Calculated values of volume per atom and band gap for 14 crystals that contain oxygen follow. All runs used LDA in VASP. Some of these crystals exist only on paper, and calculations of this kind cannot show whether all of them can be made.

```
crystal,volume per atom (Å³),band gap (eV)
SiO2 (R32),15.9,5.5
NaScO2 (R-3m),11.2,3.9
LaLu2YO6 (Pm),13.1,3.6
GeO2 (P6_422),16.1,3.3
HfSiO4 (I4_1md),9.9,3.2
Ba2TaBiO6 (Fm-3m),15.4,2.4
ZrGe2SnO6 (R3m),13.6,2.3
Ba2ScNbO6 (P4/mmm),13.6,0.4
Li2CuO2 (Imm2),9.8,0.0
Zr5Sn3O (P6_3/mcm),18.8,0.0
BaTaNb2O6 (Amm2),12.7,0.0
Bi2TeO2 (I4/mmm),19.4,0.0
RbVNiO6 (Imma),12.1,0.0
LiLaBi2O7 (I-4m2),14.5,0.0
```

Knowing the band gap of a crystal in this table says little about its volume per atom. Bi2TeO2 has the largest volume per atom in the table (19.4 Å³), and Li2CuO2 has the smallest (9.8 Å³). Mean volume per atom: 16.4 Å³ for the 3 crystals that contain bismuth, 13.3 Å³ for the rest.